Using PBE as implemented in VASP, we computed the net spin moments per atom of 15 crystals that contain germanium. The table below summarizes these values. The crystal structures used here had been relaxed beforehand with a different method, PBEsol. The mean atomic mass is included for reference and is obtained from the formula alone, not from the calculations.

| crystal | net moment per atom (μB) | mean atomic mass (u) |
|---|---|---|
| FeGe2 (I4/mcm) | 0.0 | 67 |
| CoPdGe2 (Pmm2) | 0.1 | 78 |
| Al2Co3GeO8 (Imm2) | 0.1 | 31 |
| FeCu6GeS8 (F-43m) | 0.2 | 48 |
| Co5PdSi5Ge (Pmm2) | 0.2 | 51 |
| TaMnGe4 (C2/m) | 0.2 | 88 |
| CoRuSiGe (P2_1) | 0.2 | 65 |
| Li2CoGeO4 (P2/m) | 0.4 | 26 |
| FeGe (P2_13) | 0.5 | 64 |
| Co2WGeO7 (Cm) | 0.5 | 44 |
| Fe2SiGe (P-6m2) | 0.6 | 53 |
| MnFeGe2 (P2_1) | 0.8 | 64 |
| LaCrGe2 (Cmcm) | 0.8 | 84 |
| Fe2Co4GePb (P4/mmm) | 1.2 | 78 |
| Fe3Ge (Cu3Au type) | 1.6 | 60 |

Among these crystals, Fe3Ge has the largest net spin moment per atom at 1.6 μB, while FeGe2 has the smallest at 0.0 μB. Within this table, the net spin moment per atom and the mean atomic mass show no clear relation to each other.